Table of maximum atomic spin moment and density of states near the Fermi level for point defects in crystals that contain nickel

The calculations covered 10 point defects in crystals that contain nickel. They were done in Quantum ESPRESSO 7.5 with PBEsol. The table records the maximum atomic spin moment and density of states near the Fermi level for each.

| crystal | crystal structure | defect | max. spin moment of an atom (μB) | DOS within 0.4 eV of the Fermi level (states/eV per atom) |
|---|---|---|---|---|
| NiPt | P4/mmm | Pd-doped, cell of 32 atoms | 0.8 | 1.42 |
| CoNiPd | P3m1 | 25% Ag | 1.9 | 1.15 |
| Co3Ni3Pt2 | P4mm | 16.7% Zn | 1.9 | 1.14 |
| NiCu | WC type | 12.5% Co | 1.8 | 1.09 |
| CoNiCu | P3m1 | 25% Li | 1.7 | 1.01 |
| FeNiPt | P3m1 | 11.1% Ga | 2.8 | 0.94 |
| HfCoNiSi2 | I-4m2 | 20% Au | 0.3 | 0.61 |
| Mn2NiPdSb2 | R3m | 25% V, +2% biaxial strain in the (0001) plane | 3.7 | 0.47 |
| BeFeNiSi | F-43m | Be-on-Ni antisite, cell of 32 atoms | 0.4 | 0.45 |
| MnNiSb | half-Heusler | Pt-doped, cell of 24 atoms | 3.6 | 0.30 |

The largest maximum atomic spin moment belonged to Mn2NiPdSb2 with 25% V. It came to 3.7 μB. The smallest belonged to HfCoNiSi2 with 20% Au, at 0.3 μB. Density of states near the Fermi level and maximum atomic spin moment showed no clear relation in this table.